### Computed change in volume per atom and distance to the site's neighbours, nickel-doped crystals that contain sulfur

The following table holds calculated change in volume per atom and distance to the site's neighbours for 8 nickel-doped crystals that contain sulfur. We run all calculations with PBEsol in VASP.

```
crystal,crystal structure,defect,change in volume (%),mean distance to neighbours (Å)
CuCSN,R3m,"Ni-doped, cell of 32 atoms",-1.7,1.8248
BaFe2S4,P6_322,"Ni-doped, cell of 28 atoms",-1.2,2.1447
Na3AuS2,R-3c,"Ni-doped, cell of 24 atoms",-1.0,2.0891
CrCuS2,R3m,"Ni-doped, cell of 28 atoms",-1.0,2.2245
InCuTeS,R3m,"Ni-doped, cell of 28 atoms",-0.7,2.3619
Cu2HgGeS4,I-42m,"Ni-doped, cell of 32 atoms",-0.5,2.2014
LiCrS2,C2/m,"Ni-doped, cell of 32 atoms",-0.4,2.3258
Co9S8,Fm-3m,"Ni-doped, cell of 34 atoms",1.1,2.3366
```

Ni-doped InCuTeS shows the largest distance to the site's neighbours in the table, at 2.3619 Å, while Ni-doped CuCSN has the smallest, at 1.8248 Å. Most crystals that have a larger distance to the site's neighbours also show a larger change in volume per atom. The tendency does not hold for Ni-doped InCuTeS and Ni-doped LiCrS2. With 2.3619 Å against 2.3258 Å, Ni-doped InCuTeS has the larger distance to the site's neighbours, yet its change in volume per atom (-0.7 %) is smaller than that of Ni-doped LiCrS2 (-0.4 %). The distance to the site's neighbours of Ni-doped LiCrS2 (2.3258 Å) is close to that of Ni-doped Co9S8 (2.3366 Å), while their changes in volume per atom differ clearly: -0.4 % against 1.1 %.